Calculated longitudinal speed of sound, density, shear modulus and Debye temperature of crystals that contain mercury

Each of the 14 crystals that contain mercury in this table comes with its longitudinal speed of sound, density, shear modulus and Debye temperature, as calculated with Stillinger-Weber in LAMMPS.

| crystal | structure | longitudinal speed of sound (km/s) | density (g/cm³) | shear modulus (GPa) | elastic Debye temperature (K) |
|---|---|---|---|---|---|
| ZnCd2HgS4 | Cm | 4.476 | 5.4 | 32 | 282.59 |
| Cd2HgSeS2 | Cm | 4.106 | 6.1 | 32 | 256.91 |
| Zn5HgSe2S4 | P3m1 | 4.814 | 5.2 | 29 | 284.46 |
| Cd4HgSe5 | Imm2 | 3.817 | 6.2 | 28 | 233.35 |
| CdHg2SeS2 | Cmc2_1 | 3.726 | 7.0 | 27 | 219.87 |
| HgS | P6_3mc | 3.623 | 7.7 | 24 | 202.67 |
| Cd2HgTeSeS | C2 | 3.579 | 6.4 | 24 | 209.27 |
| Hg2SeS | Pmn2_1 | 3.314 | 8.0 | 21 | 182.86 |
| Hg2SeS | Cc | 3.312 | 8.0 | 21 | 182.74 |
| Cd3HgTe3S | Ima2 | 3.455 | 6.3 | 21 | 193.80 |
| ZnHg3TeSe2S | Pm | 3.341 | 7.5 | 20 | 182.22 |
| Cd3Hg2Te4S | Cm | 3.282 | 6.7 | 19 | 177.79 |
| Hg8Te6SeS | Amm2 | 2.871 | 8.1 | 16 | 146.84 |
| Hg5Te4S | R3m | 2.879 | 8.1 | 15 | 146.28 |

There is a clear tendency here for a higher shear modulus to come with a higher Debye temperature. Cd2HgSeS2 and Zn5HgSe2S4 go against this trend. Cd2HgSeS2 has the higher shear modulus (32 GPa against 29 GPa), yet its Debye temperature is lower, at 256.91 K against 284.46 K. Among the 6 crystals that contain tellurium, the mean shear modulus is 19 GPa. The remaining crystals average 27 GPa.